**Calculated maximum gap near the Fermi level and outward shift of the neighbours of barium vacancies**

Calculations with PBE in the unnamed code give the maximum gap near the Fermi level and outward shift of the neighbours of the 8 barium vacancies listed below.

| crystal | crystal structure | defect | max. gap near the Fermi level (eV) | mean outward shift of neighbours (Å) |
|---|---|---|---|---|
| BaTiO3 | P4mm | Ba vacancy, cell of 39 atoms | 2.101 | 0.046 |
| K2BaSi4 | Ima2 | Ba vacancy (16-fold site), cell of 27 atoms | 0.803 | 0.013 |
| Ba2TaBiO6 | Pmm2 | Ba vacancy, cell of 29 atoms | 2.499 | 0.253 |
| BaLi2GeS4 | I-42m | Ba vacancy, cell of 31 atoms | 2.291 | 0.038 |
| Ba2LaTaO6 | R-3 | Ba vacancy, cell of 29 atoms | 3.800 | 0.207 |
| BaLiF3 | cubic perovskite | Ba vacancy, cell of 39 atoms | 7.159 | 0.136 |
| Ba2SrTi3O9 | Pmm2 | Ba vacancy, cell of 29 atoms | 2.121 | 0.032 |
| Ba2CaMoO6 | I4/m | Ba vacancy, cell of 29 atoms | 2.087 | 0.089 |

There is a tendency for the maximum gap near the Fermi level to be larger in crystals whose outward shift of the neighbours is larger. The Ba vacancy in Ba2TaBiO6 and the Ba vacancy in BaLiF3 go against the tendency. With 0.253 Å against 0.136 Å, the outward shift of the neighbours of the Ba vacancy in Ba2TaBiO6 is larger, while its maximum gap near the Fermi level, 2.499 eV, is smaller than that of the Ba vacancy in BaLiF3, 7.159 eV.